**Notes on crystals that contain titanium: density of states near the Fermi level, volume per atom and density**

Calculations with PBEsol in Quantum ESPRESSO give the density of states near the Fermi level, volume per atom and density of 10 crystals that contain titanium. The table collects the results.

| crystal | DOS within 0.2 eV of the Fermi level (states/eV per atom) | volume per atom (Å³) | density (g/cm³) |
|---|---|---|---|
| TiAlN2 (I-42d) | 0.6 | 11.22 | 3.8 |
| TiWO4 (I-4m2) | 0.3 | 10.81 | 7.6 |
| TiNbCu2 (P2/m) | 0.8 | 14.03 | 7.9 |
| Ti2GaN (P6_3/mmc) | 0.4 | 12.65 | 5.9 |
| Ti3VSi2Ge2 (Pmmm) | 0.7 | 14.47 | 5.7 |
| TiNb (Pmm2) | 1.4 | 17.14 | 6.8 |
| TiNbCN (I4_1md) | 0.3 | 10.21 | 6.8 |
| TiAl4 (I4/mmm) | 0.5 | 16.01 | 3.2 |
| Ti3Sn (Cu3Au type) | 1.4 | 17.36 | 6.3 |
| TiWSi2 (Pmc2_1) | 0.7 | 14.13 | 8.5 |

We may divide the table into two groups. The 3 crystals that contain nitrogen have a mean density of states near the Fermi level of 0.4 states/eV per atom. The others have one of 0.8 states/eV per atom. Crystals with a larger volume per atom tend to have a higher density of states near the Fermi level as well. The rule is not strict. TiAl4 is an exception. Its volume per atom is larger than that of TiNbCu2 (16.01 Å³ against 14.03 Å³). Yet its density of states near the Fermi level, 0.5 states/eV per atom, is lower than that of TiNbCu2, 0.8 states/eV per atom.